Work function and mean nearest-neighbour distance of films with (001) faces

This brief covers 16 films with (001) faces. Their work function and mean nearest-neighbour distance were calculated with r2SCAN, run in GPAW 26.7.0.

\begin{tabular}{lrrrr}
\hline
crystal & crystal structure & film & work function (eV) & mean nearest-neighbour distance (Å) \\
\hline
TaC(001) & rock salt & 8.9 Å & 3.432 & 2.129 \\
Pb(001) & – & 7 Å, Pb at the surface & 3.789 & 3.483 \\
Zr(001) & fcc & 6.7 Å & 3.800 & 3.094 \\
Mo(001) & bcc & 11.0 Å & 3.823 & 2.669 \\
Ti(001) & fcc & 12.3 Å & 4.033 & 2.824 \\
W2MoSi6(001) & C222 & 13.2 Å & 4.198 & 2.500 \\
In3Ru(001) & P4\_2/mnm & 10.9 Å & 4.369 & 2.673 \\
Cu(001) & fcc & 7.3 Å & 4.517 & 2.506 \\
Ge(001) & Pm-3m & 8.1 Å & 4.533 & 2.613 \\
TiCu2(001) & Cmcm & 8.7 Å & 4.614 & 2.550 \\
TiC(001) & rock salt & 10.7 Å & 4.624 & 2.128 \\
GeC(001) & rock salt & 19.5 Å & 4.631 & 2.143 \\
RhTe2(001) & Pa-3 & 6.4 Å & 4.644 & 2.630 \\
Ga2Cu(001) & P4/mmm & 17.3 Å & 4.809 & 2.569 \\
Au(001) & fcc & 6.2 Å & 5.130 & 2.908 \\
Pt(001) & fcc & 9.9 Å & 5.688 & 2.764 \\
\hline
\end{tabular}

Sorting by mean nearest-neighbour distance does not bring the work function into any clear order. TaC(001) (2.129 Å) and GeC(001) (2.143 Å) differ little in mean nearest-neighbour distance. Their work function, however, is 3.432 eV and 4.631 eV respectively.